**Tabulated defect formation energy, maximum shift of a host atom and outward shift of the neighbours for nitrogen vacancies**

Each of the 11 nitrogen vacancies in the table has been treated with PET-OMat-S+D3(BJ) in UPET 0.3.1, and the defect formation energy, maximum shift of a host atom and outward shift of the neighbours given there are the results of these calculations.

```
crystal  crystal structure                                      defect  defect formation energy (eV)  max. shift of a host atom (Å)  mean outward shift of neighbours (Å)
Al3NO3                R-3m                 N vacancy, cell of 55 atoms                          4.60                           0.13                                   0.0
Sc7InN8               C2/m   N vacancy (site 3 of 3), cell of 31 atoms                          3.12                           0.33                                   0.0
Al3InN4                 Cm   N vacancy (site 3 of 4), cell of 31 atoms                          2.22                           0.23                                   0.0
AlBPN                  R3m                 N vacancy, cell of 27 atoms                          4.67                           0.07                                   0.0
MgSiN2              Pna2_1   N vacancy (site 1 of 2), cell of 31 atoms                          4.82                           0.05                                   0.0
Sr3GaN3             P6_3/m                 N vacancy, cell of 27 atoms                          1.50                           0.18                                  -0.1
Si5GeN8                 Pm   N vacancy (site 3 of 8), cell of 27 atoms                          3.31                           0.12                                  -0.1
GaAlN2               P-4m2                 N vacancy, cell of 31 atoms                          3.72                           0.09                                   0.0
Y2Sc3N5             I4/mmm  N vacancy (next to 6 Sc), cell of 49 atoms                          3.51                           0.12                                   0.1
Ge5SnN8                 Pm   N vacancy (site 5 of 8), cell of 27 atoms                          0.98                           0.16                                  -0.1
Si3N4               P6_3/m   N vacancy (site 1 of 2), cell of 27 atoms                          5.19                           0.07                                   0.0
```

The largest maximum shift of a host atom in the table, 0.33 Å, belongs to the N vacancy in Sc7InN8, whereas the N vacancy in MgSiN2 has the smallest, 0.05 Å. A higher defect formation energy generally goes along with a smaller maximum shift of a host atom in this table. A comparison of the N vacancy in Sc7InN8 with the N vacancy in Ge5SnN8 runs the other way. With 3.12 eV against 0.98 eV, the defect formation energy of the N vacancy in Sc7InN8 is higher, while its maximum shift of a host atom, 0.33 Å against 0.16 Å, is larger. Splitting the table, one finds a mean maximum shift of a host atom of 0.08 Å among the 3 crystals that contain silicon and of 0.16 Å among the others.

Defect energies in this section are for neutral defects, with atoms exchanged with the pure elements.